The table holds calculated volume per atom and formation energy of 8 crystals that contain manganese. Method: MACE-MPA-0. Program: MACE. Unlike the other values, the mean atomic mass is fixed by the formula.

```
crystal             volume per atom (Å³)  formation energy (eV/atom)  mean atomic mass (u)
Mn2GaPt (Pmmm)                      14.3                     −0.2959                  93.7
MnAlGe (P4/nmm)                     14.7                     −0.2372                  51.5
TiMn2 (P6_3/mmc)                    12.7                     −0.3412                  52.6
MnFeCo (Fmm2)                       11.2                      0.0239                  56.6
Mn2Fe3Ni4Pd (P4mm)                  12.3                     −0.0185                  61.9
MnCoPtRu (P4mm)                     13.6                      0.0007                 102.5
MnZnS2 (P3m1)                       21.2                     −0.6673                  46.1
TiMnS4 (P2_1/c)                     16.3                     −0.6593                  38.5
```

The volume per atom is largest for MnZnS2 (21.2 Å³) and smallest for MnFeCo (11.2 Å³). Crystals with a higher formation energy mostly have a smaller volume per atom.

Compare MnAlGe and TiMn2. For MnAlGe, the formation energy is −0.2372 eV/atom, for TiMn2 it is −0.3412 eV/atom. So the formation energy of MnAlGe is higher. But the volume per atom of MnAlGe, 14.7 Å³, is larger than that of TiMn2, 12.7 Å³. For MnZnS2 and TiMnS4, the formation energy is close: −0.6673 eV/atom and −0.6593 eV/atom. The volume per atom, however, is 21.2 Å³ for MnZnS2 and 16.3 Å³ for TiMnS4.